### Results on maximum zone-centre phonon frequency without LO shift, volume per atom, effective hole mass and effective electron mass for crystals of four elements

Listed here are 11 crystals of four elements with their maximum zone-centre phonon frequency without LO shift, volume per atom, effective hole mass and effective electron mass, each obtained from an LDA calculation in SIESTA.

```
crystal              max. phonon at Γ, no LO shift (cm⁻¹)  volume per atom (Å³)  hole mass (mₑ)  electron mass (mₑ)
AlGa2SbAs2 (I-4m2)                                    363                 24.34             0.1                0.03
Zn2SiSnP4 (I-4)                                       469                 20.12             0.2                0.36
ZnCd2SeS2 (P3m1)                                      318                 23.39             0.3                0.10
AlBSbP (P3m1)                                         677                 19.08             0.3                0.26
MgMnTeSe (Pmm2)                                       277                 27.92             0.4                1.41
SrCaAsI (Pmm2)                                        252                 41.17             0.8                0.26
Sc2Al3In3N8 (Cmm2)                                    708                 12.87             0.9                0.28
MgScS2I (I-4m2)                                       398                 25.49             0.9                0.89
Na2CaH2Cl2 (P4/mmm)                                  1615                 21.27             1.0                0.54
GaAg2BiO4 (P-3m1)                                     653                 14.31             1.6                0.39
Sr2ZrSnO6 (C2/m)                                      791                 13.26             2.1                0.49
```

For maximum zone-centre phonon frequency without LO shift, the range runs from 252 cm⁻¹ for SrCaAsI up to 1615 cm⁻¹ for Na2CaH2Cl2. Where the maximum zone-centre phonon frequency without LO shift is higher, the volume per atom is usually smaller. For Na2CaH2Cl2 and GaAg2BiO4, things go the other way: Na2CaH2Cl2 leads in maximum zone-centre phonon frequency without LO shift with 1615 cm⁻¹ against 653 cm⁻¹, but its volume per atom is larger, at 21.27 Å³ compared with 14.31 Å³.